For 13 films that contain germanium, we calculated the electron affinity and ionisation energy with PBE, using GPAW 26.7.0. The results are given below. All structures used here were relaxed beforehand with PBEsol.

```
crystal            crystal structure             film  electron affinity (eV)  ionisation energy (eV)
SiGeO4(010)                     Cmmm           12.3 Å                   5.393                    7.65
In2Ge2O7(110)                   C2/m           15.7 Å                   5.616                    7.24
ZnGeN2(010)                   Pna2_1            9.6 Å                   4.294                    5.98
BeGeAs2(11-20)                  P3m1            7.6 Å                   4.346                    5.07
CdGeAs2(110)                   I-42d           16.8 Å                   4.349                    4.92
Ge2TeS(11-20)                    R3m            4.0 Å                   3.929                    4.89
Si3GeSn2(100)                   Imm2  4.1 Å, H-capped                   3.279                    4.78
Si5Ge4C(100)                    Imm2            7.5 Å                   4.664                    4.69
Si2GeSnC2(11-20)                P3m1            7.0 Å                   4.228                    4.38
CaCdGeP2(11-20)               P6_3mc            4.0 Å                   3.791                    4.37
GeSnTe2(010)                      Cm            6.4 Å                   3.964                    4.37
Ge3Sn2Te3Se2(010)                 Cm            4.2 Å                   3.663                    4.27
HfPtGe2(100)                  Pmn2_1            3.8 Å                   4.042                    4.15
```

Crystals with a larger electron affinity tend to have a higher ionisation energy as well. Compared with Si3GeSn2(100), HfPtGe2(100) has a larger electron affinity (4.042 eV against 3.279 eV) but a lower ionisation energy (4.15 eV against 4.78 eV), contrary to the trend. Although their electron affinity is almost equal, at 4.294 eV for ZnGeN2(010) and 4.228 eV for Si2GeSnC2(11-20), the two differ clearly in ionisation energy: 5.98 eV against 4.38 eV. Of the crystals in the table, In2Ge2O7(110) has the largest electron affinity (5.616 eV) and Si3GeSn2(100) the smallest electron affinity (3.279 eV).